We report the mean nearest-neighbour distance and formation energy of 9 crystals that contain tellurium, calculated at the PET-OMat-S+D3(BJ) level with UPET 0.3.1.

| crystal | mean nearest-neighbour distance (Å) | formation energy (eV/atom) |
|---|---|---|
| Bi2Te2Se (Cm) | 3.016 | -0.275 |
| LaAsTe (Pnma) | 2.977 | -1.352 |
| BiSb3Te3Se3 (Cm) | 2.926 | -0.249 |
| CdHg2Te3 (Imm2) | 2.831 | -0.170 |
| GaIn3Te2S2 (P3m1) | 2.654 | -0.416 |
| WTeSe (P-3m1) | 2.605 | -0.290 |
| MoTeSe (P-3m1) | 2.594 | -0.455 |
| W2TeSe3 (Pmn2_1) | 2.568 | -0.423 |
| Te2C (rutile) | 1.917 | 1.210 |

Te2C shows the highest formation energy in the table, at 1.210 eV/atom, while LaAsTe shows the lowest, at -1.352 eV/atom. No clear trend links the formation energy to the mean nearest-neighbour distance within this table.